Maximum zone-centre phonon frequency without LO shift and minimum optical phonon frequency across crystals that contain lanthanum

This brief covers 10 crystals that contain lanthanum. The maximum zone-centre phonon frequency without LO shift and minimum optical phonon frequency in the table come from my MACE-MPA-0+D3(BJ) calculations in MACE. I took the mean atomic mass from the formula, not from the calculations.

```
crystal    structure  mean atomic mass (u)  max. phonon at Γ, no LO shift (cm⁻¹)  min. optical phonon at Γ (cm⁻¹)
La2ZnO4       I4/mmm                  58.2                                645.34                               36
La2TaNbO8         P2                  56.6                                754.72                              101
La2YAlO6        P3m1                  49.0                                641.73                             −223
NaLaTe2         R-3m                 104.3                                163.05                               89
LaScTa2O8         Cm                  56.1                                883.35                               66
LaGaB2O6          R3                  32.6                               1225.10                              102
Ba2LaTaO6        R-3                  69.1                                755.07                               29
LaGaBi2O6         R3                  72.3                                572.78                               97
La2CdSnO6     P2_1/c                  60.5                                606.14                               61
La5ScO9         P3m1                  58.9                                590.05                              −73
```

I find the highest minimum optical phonon frequency for LaGaB2O6 (102 cm⁻¹) and the lowest for La2YAlO6 (−223 cm⁻¹). Across this table, knowing the minimum optical phonon frequency says little about the maximum zone-centre phonon frequency without LO shift. I note that La2TaNbO8 and LaGaB2O6 are close in minimum optical phonon frequency, 101 cm⁻¹ versus 102 cm⁻¹, yet far apart in maximum zone-centre phonon frequency without LO shift, 754.72 cm⁻¹ versus 1225.10 cm⁻¹. I report imaginary phonon frequencies with a minus sign. A structure that has one is not stable in the form shown.